Each of the 7 crystals of space group P-6m2 in this table has its mean nearest-neighbour distance, minimum direct gap and density given, calculated with WC in GPAW.

```json
[
  {"crystal": "SiGe", "mean nearest-neighbour distance (Å)": 2.399, "minimum direct gap (eV)": 0.430, "density (g/cm³)": 3.9},
  {"crystal": "LaScO3", "mean nearest-neighbour distance (Å)": 2.209, "minimum direct gap (eV)": 1.959, "density (g/cm³)": 4.2},
  {"crystal": "LaLuO3", "mean nearest-neighbour distance (Å)": 2.290, "minimum direct gap (eV)": 2.084, "density (g/cm³)": 6.1},
  {"crystal": "LaYO3", "mean nearest-neighbour distance (Å)": 2.321, "minimum direct gap (eV)": 2.140, "density (g/cm³)": 4.5},
  {"crystal": "SnSiO4", "mean nearest-neighbour distance (Å)": 1.692, "minimum direct gap (eV)": 2.830, "density (g/cm³)": 2.6},
  {"crystal": "HfSiO4", "mean nearest-neighbour distance (Å)": 1.706, "minimum direct gap (eV)": 4.962, "density (g/cm³)": 3.2},
  {"crystal": "ZrSiO4", "mean nearest-neighbour distance (Å)": 1.707, "minimum direct gap (eV)": 5.104, "density (g/cm³)": 2.2}
]
```

Crystals with a larger minimum direct gap mostly have a smaller mean nearest-neighbour distance. LaYO3 and LaScO3 go against this. LaYO3 has the larger minimum direct gap, 2.140 eV to 1.959 eV, while its mean nearest-neighbour distance of 2.321 Å is larger than the 2.209 Å of LaScO3.